This table covers 13 point defects in crystals that contain zirconium. Their density of states near the Fermi level and change in volume per atom were calculated with PBE+D3(BJ) using VASP.

| crystal | crystal structure | defect | DOS within 0.4 eV of the Fermi level (states/eV per atom) | change in volume (%) |
|---|---|---|---|---|
| ZrMoS4 | P-6m2 | Bi-doped, cell of 24 atoms | 0.37 | 1.308 |
| Zr2TeS3 | P3m1 | 8.33% P, +3% biaxial strain in the (0001) plane | 0.39 | 0.247 |
| ZrPtTeSe3 | P3m1 | Bi-doped, cell of 24 atoms | 0.38 | 0.180 |
| ZrTiSe4 | P2/m | La-doped, +2.4% biaxial strain in the (100) plane, cell of 24 atoms | 0.23 | -0.092 |
| ZrHfTeS3 | P3m1 | 3.7% As | 0.17 | -0.187 |
| ZrTe2 | CdI2 type | 11.1% Ta, +1.5% biaxial strain in the (0001) plane | 0.36 | -0.258 |
| ZrHfTe2S2 | Pm | 12.5% As | 0.24 | -0.397 |
| ZrHf2Te2Se4 | C2/m | 8.33% Sb | 0.28 | -0.474 |
| ZrSnTe4 | P-3m1 | 6.25% Bi | 0.48 | -0.701 |
| ZrHfTe2Se2 | P2/m | 12.5% Sb | 0.29 | -1.177 |
| ZrTiSe2S2 | P-3m1 | As-doped, cell of 24 atoms | 0.36 | -1.414 |
| ZrHf2Te3Se3 | P3m1 | 16.7% Cl | 0.31 | -1.994 |
| Zr2Te3Se | P3m1 | 25% Nb | 0.58 | -3.669 |

In this set, the change in volume per atom does not follow the density of states near the Fermi level in any recognizable way. The density of states near the Fermi level ranges from 0.17 states/eV per atom for ZrHfTeS3 with 3.7% As to 0.58 states/eV per atom for Zr2Te3Se with 25% Nb. Averaged over the 5 crystals that contain hafnium, the density of states near the Fermi level is 0.26 states/eV per atom, against 0.39 states/eV per atom for the rest.